Here are volume per atom, maximum zone-centre phonon frequency without LO shift, Young's modulus and formation energy of 10 crystals that contain tungsten. Every number comes from a PBE calculation in SIESTA.

```
crystal          structure  volume per atom (Å³)  max. phonon at Γ, no LO shift (cm⁻¹)  Young's modulus (GPa)  formation energy (eV/atom)
WN                 WC type                  10.4                                   459                    429                       -0.27
WMoCO                 P3m1                  12.3                                   789                    206                       -0.33
WP                 WC type                  14.8                                   393                    351                       -0.39
AgWO3     cubic perovskite                  12.2                                   596                    184                       -1.46
ZnCdW2O8                P2                  12.3                                   869                     99                       -1.90
WO3              ReO3 type                  14.0                                   566                    324                       -2.15
WO3                 P6/mmm                  15.3                                   956                    281                       -2.20
NbWO4                 Cmmm                  11.7                                   671                    311                       -2.22
LiWO3                 R-3c                  10.8                                   811                    224                       -2.24
HfWO4               P4/mmm                  10.6                                   630                    297                       -2.43
```

Of all entries, WN has the highest Young's modulus, at 429 GPa. ZnCdW2O8 has the lowest, at 99 GPa. Sorting by maximum zone-centre phonon frequency without LO shift roughly reverses the order by Young's modulus, with a higher maximum zone-centre phonon frequency without LO shift usually meaning a lower Young's modulus. The tendency breaks for WO3 (P6/mmm) and AgWO3. Although the maximum zone-centre phonon frequency without LO shift of WO3 (P6/mmm) (956 cm⁻¹) is higher than that of AgWO3 (596 cm⁻¹), the Young's modulus of WO3 (P6/mmm) (281 GPa) is higher than that of AgWO3 (184 GPa).